Density of states near the Fermi level, net spin moment per atom, degree of spin polarisation near the Fermi level and Fermi velocity for a set of crystals of three elements

Below are 10 crystals of three elements with their density of states near the Fermi level, net spin moment per atom, degree of spin polarisation near the Fermi level and Fermi velocity. The values come from calculations with WC, run in Elk. The structures come from an earlier relaxation with PBEsol.

| crystal | structure | DOS within 0.2 eV of the Fermi level (states/eV per atom) | net moment per atom (μB) | degree of spin polarisation (%) | mean Fermi velocity (×10⁵ m/s) |
|---|---|---|---|---|---|
| ErNiSb | half-Heusler | 2.6 | 0.9 | 93.0 | 0.50 |
| DyNiSb | half-Heusler | 2.7 | 1.6 | 95.4 | 0.41 |
| MnNi2Si | Heusler | 0.7 | 0.9 | 30.1 | 3.82 |
| Co2NiSn | P4/mmm | 1.3 | 0.5 | 75.1 | 1.52 |
| MnZnTe2 | R-3m | 0.5 | 0.9 | 3.8 | 4.88 |
| CoNiSi | half-Heusler | 1.5 | 0.4 | 58.8 | 2.09 |
| VAlCo2 | Heusler | 0.5 | 0.5 | 82.2 | 2.37 |
| HfCoSi | half-Heusler | 1.5 | 0.3 | 23.6 | 1.72 |
| MnFe2Si | Heusler | 1.0 | 0.8 | 98.2 | 1.30 |
| ZnCrTe2 | R-3m | 0.4 | 0.8 | 3.1 | 4.42 |

The net spin moment per atom ranges from 0.3 μB for HfCoSi to 1.6 μB for DyNiSb. The degree of spin polarisation near the Fermi level and the net spin moment per atom show no clear relation in this table. The mean net spin moment per atom is 0.4 μB for the crystals that contain cobalt. There are 4 of them. The mean for all other crystals is 1.0 μB.